The table below lists change in volume per atom, maximum gap near the Fermi level and distance to the site's neighbours for 11 point defects in crystals that contain tellurium. All values were calculated with PBEsol in the unnamed plane-wave code.

<table>
<tr><th>crystal</th><th>crystal structure</th><th>defect</th><th>change in volume (%)</th><th>max. gap near the Fermi level (eV)</th><th>mean distance to neighbours (Å)</th></tr>
<tr><td>Mg2Cd2Te3Se</td><td>C2</td><td>8.33% Sb</td><td>-0.055</td><td>1.010</td><td>2.786</td></tr>
<tr><td>ZnCd3Te2S2</td><td>Cmm2</td><td>Cu-doped, cell of 32 atoms</td><td>-0.963</td><td>0.427</td><td>2.426</td></tr>
<tr><td>Mg2InAgTe4</td><td>I-42m</td><td>Sc-doped, cell of 40 atoms</td><td>-0.066</td><td>1.264</td><td>2.772</td></tr>
<tr><td>Zn6Te3SeS2</td><td>P31m</td><td>Al-doped, cell of 36 atoms</td><td>1.032</td><td>0.272</td><td>2.486</td></tr>
<tr><td>Pb6Te2Se3S</td><td>C2/m</td><td>11.1% Cl</td><td>0.418</td><td>0.352</td><td>3.174</td></tr>
<tr><td>Cd4TeSe2S</td><td>Pm</td><td>25% As, +2.25% biaxial strain in the (010) plane</td><td>-2.197</td><td>0.228</td><td>2.580</td></tr>
<tr><td>ZnTe</td><td>P6_422</td><td>Cd-doped, cell of 24 atoms</td><td>1.656</td><td>0.394</td><td>2.801</td></tr>
<tr><td>Zn2TeSe</td><td>P-4m2</td><td>As-doped, cell of 32 atoms</td><td>-0.371</td><td>0.893</td><td>2.396</td></tr>
<tr><td>Zn5CdTeSe5</td><td>Cm</td><td>10% Cu</td><td>-1.217</td><td>0.806</td><td>2.394</td></tr>
<tr><td>CdTe</td><td>wurtzite</td><td>Sn-doped, cell of 36 atoms</td><td>1.597</td><td>0.359</td><td>3.033</td></tr>
<tr><td>ZnCd5Te5S</td><td>P3m1</td><td>Cu-doped, cell of 36 atoms</td><td>-2.196</td><td>0.397</td><td>2.465</td></tr>
</table>

Pb6Te2Se3S with 11.1% Cl has the largest distance to the site's neighbours in the table, at 3.174 Å. Zn5CdTeSe5 with 10% Cu has the smallest, at 2.394 Å. Crystals with a larger distance to the site's neighbours mostly have a larger change in volume per atom as well. Cd4TeSe2S with 25% As and As-doped Zn2TeSe do not fit. With 2.580 Å against 2.396 Å, Cd4TeSe2S with 25% As has the larger distance to the site's neighbours. Its change in volume per atom, -2.197 %, is nonetheless smaller than that of As-doped Zn2TeSe, -0.371 %. Mean distance to the site's neighbours: 2.495 Å for the 6 crystals that contain zinc, 2.869 Å for the rest. Sc-doped Mg2InAgTe4 and Cd-doped ZnTe have nearly the same distance to the site's neighbours (2.772 Å and 2.801 Å). Their change in volume per atom differs clearly: -0.066 % against 1.656 %.